### Films that contain sulfur: band gap, electron affinity and ionisation energy

The band gap, electron affinity and ionisation energy of 15 films that contain sulfur are given in the table below. None of these values is measured: each was calculated with HSE06 in VASP. The crystal structures had already been relaxed with r2SCAN before these calculations were done.

```
crystal            crystal structure    film  band gap (eV)  electron affinity (eV)  ionisation energy (eV)
CdS(11-20)                  wurtzite  10.3 Å          2.761                    3.93                   6.688
ZnHgS2(10-10)                 P6_3mc   3.4 Å          2.361                    3.66                   6.019
Cd2TeS(11-20)                    R3m   6.5 Å          2.357                    3.68                   6.039
Cd4Te2SeS(11-20)                 R3m   8.8 Å          2.182                    3.85                   6.029
ZnIn4P4S(11-20)                  R3m   8.2 Å          2.006                    3.70                   5.708
CuInS2(110)                    I-42d   5.8 Å          1.954                    3.99                   5.942
CdHgTeS(11-20)                  P3m1   8.7 Å          1.883                    4.14                   6.028
Sn2Pb3Se4S(11-20)                R3m   4.2 Å          1.875                    3.15                   5.029
ZnCu2GeSe2S2(010)             Pmn2_1  13.2 Å          1.784                    3.84                   5.620
CuAgS(010)                      Cmcm   6.7 Å          1.502                    4.14                   5.645
HfTiS4(010)                     Cmmm   8.4 Å          1.327                    5.48                   6.811
Zr2HfS6(11-20)                 P-3m1   9.4 Å          1.075                    4.58                   5.651
HgS(110)                 zinc blende  16.6 Å          1.068                    4.99                   6.063
MgPb3S4(10-10)                  R-3m   5.8 Å          0.926                    4.24                   5.162
Pb2TeS(11-20)                   R-3m  10.9 Å          0.633                    4.11                   4.747
```

Broadly speaking, the electron affinity falls as the band gap rises, though there are some exceptions. One exception concerns CdS(11-20) and Sn2Pb3Se4S(11-20). The band gap is larger for CdS(11-20) (2.761 eV) than for Sn2Pb3Se4S(11-20) (1.875 eV), while the electron affinity of CdS(11-20), at 3.93 eV, is larger than that of Sn2Pb3Se4S(11-20), at 3.15 eV. Although the band gap of CdHgTeS(11-20) (1.883 eV) is very close to that of Sn2Pb3Se4S(11-20) (1.875 eV), the electron affinity is quite different: 4.14 eV against 3.15 eV.